Calculations with PBE+D3(BJ) in VASP provided the band gap, lattice parameter b and lattice parameter a of 6 crystals of space group Imma that contain oxygen, which are summarized in the table below. Unlike the other columns, the mean atomic mass is taken from the formula and not from the calculations.

```json
[
  {"crystal": "LaYI2O2", "band gap (eV)": 3.540, "b (Å)": 5.7059, "a (Å)": 5.692, "mean atomic mass (u)": 85.60},
  {"crystal": "Bi2BrClO2", "band gap (eV)": 2.321, "b (Å)": 5.5473, "a (Å)": 5.540, "mean atomic mass (u)": 94.22},
  {"crystal": "BiSbBr2O2", "band gap (eV)": 1.643, "b (Å)": 5.4787, "a (Å)": 5.458, "mean atomic mass (u)": 87.09},
  {"crystal": "MgSnO2", "band gap (eV)": 1.595, "b (Å)": 5.5777, "a (Å)": 5.530, "mean atomic mass (u)": 43.75},
  {"crystal": "ZnSnO2", "band gap (eV)": 1.297, "b (Å)": 5.5849, "a (Å)": 5.509, "mean atomic mass (u)": 54.02},
  {"crystal": "CuSnO2", "band gap (eV)": 0.000, "b (Å)": 5.4728, "a (Å)": 5.380, "mean atomic mass (u)": 53.56}
]
```

When the crystals are compared pairwise, the one with the larger band gap mostly has the larger lattice parameter a too. Against this trend, BiSbBr2O2 has a larger band gap than MgSnO2 (1.643 eV versus 1.595 eV), and still the lattice parameter a of BiSbBr2O2 is smaller: 5.458 Å against 5.530 Å.

Among these crystals, LaYI2O2 has the largest band gap (3.540 eV), while CuSnO2 has the smallest (0.000 eV). The 3 crystals that contain tin have a mean band gap of 0.964 eV, the others one of 2.501 eV. Measured band gaps are usually larger than those calculated with PBE+D3(BJ).